**Overview of density of states near the Fermi level, change in volume per atom and distance to the site's neighbours in point defects in crystals that contain tungsten**

Below are the density of states near the Fermi level, change in volume per atom and distance to the site's neighbours of 8 point defects in crystals that contain tungsten. Every value was computed with PBEsol using GPAW 26.7.0.

| crystal | crystal structure | defect | DOS within 0.4 eV of the Fermi level (states/eV per atom) | change in volume (%) | mean distance to neighbours (Å) |
|---|---|---|---|---|---|
| W3MoSi8 | Cmmm | As-doped, cell of 24 atoms | 0.17 | 0.952 | 2.65 |
| WMoC2 | Pmm2 | 6.25% B | 0.24 | 0.550 | 2.21 |
| TaWSi3Ge | Amm2 | Sb-doped, cell of 36 atoms | 0.27 | 1.655 | 2.76 |
| TaWSi2Ge2 | Amm2 | Ga-doped, cell of 36 atoms | 0.28 | 0.103 | 2.70 |
| WGe2 | I4/mmm | Nb-doped, cell of 27 atoms | 0.29 | 0.605 | 2.72 |
| TaW2Mo2C5 | P3m1 | 25% Mn | 0.34 | −2.159 | 2.06 |
| TaWAs2 | Pmm2 | 25% Nb | 0.41 | −0.003 | 2.58 |
| TaWMoP3 | Cm | 11.1% C | 0.41 | −2.992 | 2.34 |

The mean density of states near the Fermi level is 0.34 states/eV per atom for the 5 crystals that contain tantalum and 0.23 states/eV per atom for all the others. A larger change in volume per atom tends to go with a lower density of states near the Fermi level, although not in every case. This does not hold for Sb-doped TaWSi3Ge and As-doped W3MoSi8. The change in volume per atom of Sb-doped TaWSi3Ge is larger (1.655 % against 0.952 %), but its density of states near the Fermi level of 0.27 states/eV per atom is higher than the 0.17 states/eV per atom of As-doped W3MoSi8.